Computed density of states near the Fermi level, work function and mean nearest-neighbour distance, films with (001) faces

Entries: 16 films with (001) faces. Columns: density of states near the Fermi level, work function and mean nearest-neighbour distance, as calculated with PBE in the unnamed code.

| crystal | crystal structure | film | DOS within 0.2 eV of the Fermi level (states/eV per atom) | work function (eV) | mean nearest-neighbour distance (Å) |
|---|---|---|---|---|---|
| Au2Pd(001) | – | 12 Å, Au at the surface | 0.4 | 5.135 | 2.8270 |
| IrRu2(001) | C2/m | 6.2 Å | 1.4 | 5.014 | 2.6214 |
| MnTe2(001) | Fd-3m | 8.2 Å | 0.4 | 4.892 | 2.6388 |
| S(001) | Cmmm | 7.7 Å | 0.5 | 4.728 | 2.3643 |
| GaPt(001) | P2_13 | 7.5 Å | 0.3 | 4.655 | 2.5656 |
| NiPdSi2(001) | P2_1/m | 11.8 Å | 0.4 | 4.573 | 2.3304 |
| NiSi(001) | Pnma | 11.2 Å | 0.4 | 4.462 | 2.2839 |
| SrRuO3(001) | Pnma | 8.4 Å | 0.4 | 4.451 | 2.0597 |
| FeGe(001) | P2_13 | 7.0 Å | 0.8 | 4.408 | 2.3884 |
| PtRu2(001) | Immm | 12.4 Å | 1.5 | 4.317 | 2.6455 |
| FeSb2(001) | – | 8 Å, Fe at the surface | 0.9 | 4.288 | 2.5227 |
| FeNi(001) | Cccm | 8.7 Å | 1.0 | 4.267 | 2.4257 |
| Al6Co(001) | C2/m | 6.3 Å | 0.5 | 4.095 | 2.6339 |
| TiSe(001) | Pnma | 12.5 Å | 1.2 | 3.971 | 2.5317 |
| TiC(001) | rock salt | 4.3 Å | 0.2 | 3.808 | 2.0970 |
| Mg2Cu3Au(001) | – | 13 Å, Mg at the surface | 0.4 | 3.614 | 2.6029 |

The mean nearest-neighbour distance and the work function show no clear relation in this table. The work function is largest for Au2Pd(001) and smallest for Mg2Cu3Au(001), at 5.135 eV and 3.614 eV. IrRu2(001) (mean nearest-neighbour distance 2.6214 Å, work function 5.014 eV) and Mg2Cu3Au(001) (mean nearest-neighbour distance 2.6029 Å, work function 3.614 eV) match in mean nearest-neighbour distance but not in work function.